## Calculated density of states near the Fermi level, mean nearest-neighbour distance, formation energy and density of crystals that contain copper

For 12 crystals that contain copper, we calculated the density of states near the Fermi level, mean nearest-neighbour distance, formation energy and density using LDA as implemented in the unnamed code, and the results are collected here.

| crystal | structure | DOS within 0.2 eV of the Fermi level (states/eV per atom) | mean nearest-neighbour distance (Å) | formation energy (eV/atom) | density (g/cm³) |
|---|---|---|---|---|---|
| SrEuCuO4 | I4mm | 1.122 | 2.0318 | -2.3790 | 7.297 |
| Cu2SeO | C2 | 0.414 | 2.0359 | -0.3636 | 6.515 |
| Ti2NiCu | P2_1/m | 0.671 | 2.4734 | -0.2600 | 6.964 |
| Ti2CuRu | P2_1/m | 0.824 | 2.4666 | -0.2152 | 7.794 |
| AlCu | CsCl type | 0.303 | 2.5317 | -0.1675 | 6.017 |
| CuAuSn8 | C222 | 0.445 | 2.7460 | -0.0615 | 8.574 |
| NiCu2Hg | P4/mmm | 0.289 | 2.5970 | 0.0649 | 12.680 |
| CuGeAs | half-Heusler | 0.228 | 2.5388 | 0.0937 | 6.957 |
| Cu3Au3Bi2 | Amm2 | 0.356 | 2.6591 | 0.1011 | 13.995 |
| CoCuAg2 | P4/mmm | 0.899 | 2.6591 | 0.3114 | 10.528 |
| CuC6 | P6/mmm | 0.224 | 1.5437 | 0.4373 | 3.851 |
| TlCuSnN2 | P-4m2 | 0.211 | 2.2565 | 0.5801 | 8.092 |

Crystals with a larger mean nearest-neighbour distance tend to have a higher density as well. The trend does not hold for AlCu and SrEuCuO4. Although AlCu has the larger mean nearest-neighbour distance (2.5317 Å versus 2.0318 Å), its density of 6.017 g/cm³ is lower than the 7.297 g/cm³ of SrEuCuO4. At the two ends of the mean nearest-neighbour distance range sit CuAuSn8, with 2.7460 Å, and CuC6, with 1.5437 Å.